Here are 6 crystals of space group P3m1 that contain antimony with their formation energy, lattice parameter a and density, calculated with r2SCAN+D4 using the unnamed plane-wave code. The mean atomic mass in the table is not a calculated result. It follows directly from the formula.

| crystal | mean atomic mass (u) | formation energy (eV/atom) | a (Å) | density (g/cm³) |
|---|---|---|---|---|
| Al2GaSbAs2 | 65.88 | −0.392 | 4.11 | 4.43 |
| GaIn2Sb2As | 102.97 | −0.244 | 4.41 | 5.61 |
| GaIn2Sb2P | 95.64 | −0.221 | 4.36 | 5.38 |
| GaIn2Sb3 | 110.77 | −0.197 | 4.52 | 5.62 |
| Ga5InSb6 | 99.50 | −0.185 | 4.35 | 5.61 |
| AlSb2AsP2 | 67.90 | −0.041 | 3.85 | 3.90 |

Where the lattice parameter a is larger, the density tends to be higher too. Against this, GaIn2Sb2P has a larger lattice parameter a than Ga5InSb6 (4.36 Å against 4.35 Å), while its density is lower: 5.38 g/cm³ against 5.61 g/cm³.

Calculations of this kind don't show whether all of these crystals can actually be made, and some of them exist only on paper.